For 14 point defects in crystals that contain magnesium, the table gives the gap between filled and empty levels and distance to the site's neighbours as calculated in the unnamed code at the HISS level.

| crystal | crystal structure | defect | gap between filled and empty levels (eV) | mean distance to neighbours (Å) |
|---|---|---|---|---|
| MgSnAsP | I2_12_12_1 | Ge-doped, cell of 32 atoms | 0.854 | 2.6579 |
| MgMnCr4Se8 | F-43m | Ti-doped, cell of 28 atoms | 1.576 | 2.6117 |
| MgSe | R3m | P-doped, cell of 24 atoms | 0.000 | 2.5671 |
| MgGeO3 | R-3 | 16.7% S | 5.556 | 2.5045 |
| Mg2BiAsO6 | Cmcm | S-doped, cell of 40 atoms | 4.736 | 2.4636 |
| MgPSe3 | – | Te-doped, sheet, cell of 40 atoms | 3.391 | 2.3974 |
| Mg2InSbN4 | Pmn2_1 | Ag-doped, cell of 64 atoms | 1.545 | 2.2411 |
| Mg3BN3 | P4/mmm | C-doped, cell of 56 atoms | 0.000 | 2.1758 |
| Mg2C | antifluorite | Ge-doped, cell of 48 atoms | 0.000 | 2.1459 |
| La2MgGeO6 | R-3 | Bi-doped, cell of 70 atoms | 1.782 | 2.1246 |
| Mg3Nb6O11 | P-3m1 | Ta-doped, cell of 40 atoms | 1.593 | 2.1015 |
| Mg2SiO4 | P-3m1 | Bi-doped, cell of 42 atoms | 2.118 | 2.0654 |
| Mg2InPN4 | Pmn2_1 | Ge-doped, cell of 64 atoms | 1.230 | 1.8675 |
| MgWO4 | P2/c | P-doped, cell of 24 atoms | 2.621 | 1.7129 |

For the 6 entries that contain oxygen, the mean gap between filled and empty levels comes to 3.068 eV. The other entries average 1.075 eV. The gap between filled and empty levels does not follow the distance to the site's neighbours in any clear way here.